Maximum zone-centre phonon frequency without LO shift, minimum optical phonon frequency and basal-plane lattice thermal conductivity at 300 K for a set of crystals that contain lithium

Given below are maximum zone-centre phonon frequency without LO shift, minimum optical phonon frequency and basal-plane lattice thermal conductivity at 300 K of 7 crystals that contain lithium, as calculated with PET-MAD-S 1.6 using UPET 0.3.1.

| crystal | max. phonon at Γ, no LO shift (cm⁻¹) | min. optical phonon at Γ (cm⁻¹) | basal-plane lattice thermal conductivity at 300 K (W/(m K)) |
|---|---|---|---|
| LiBC (P6_3/mmc) | 1059.91 | 171.38 | 106.3 |
| LiCoO2 (R-3m) | 600.87 | 229.40 | 32.9 |
| LiAlGeO4 (I-4) | 835.67 | 227.06 | 9.7 |
| LiGaSe2 (I-42d) | 339.37 | 73.15 | 8.3 |
| BaLiBi (P-6m2) | 317.65 | 69.30 | 4.1 |
| BaLiP (P-6m2) | 359.29 | 116.03 | 4.0 |
| BaLiAs (P-6m2) | 345.35 | 85.62 | 3.3 |

A higher maximum zone-centre phonon frequency without LO shift mostly goes with a higher basal-plane lattice thermal conductivity at 300 K here. The trend is not followed by BaLiP and LiGaSe2. The maximum zone-centre phonon frequency without LO shift of BaLiP is higher (359.29 cm⁻¹, against 339.37 cm⁻¹ for LiGaSe2), while the basal-plane lattice thermal conductivity at 300 K of BaLiP, at 4.0 W/(m K), is lower than the 8.3 W/(m K) of LiGaSe2. A further exception is found for BaLiAs and BaLiBi: BaLiAs has the higher maximum zone-centre phonon frequency without LO shift (345.35 cm⁻¹ against 317.65 cm⁻¹), yet its basal-plane lattice thermal conductivity at 300 K is lower than that of BaLiBi (3.3 W/(m K) against 4.1 W/(m K)). LiBC has the highest basal-plane lattice thermal conductivity at 300 K in the table, at 106.3 W/(m K). BaLiAs has the lowest, at 3.3 W/(m K).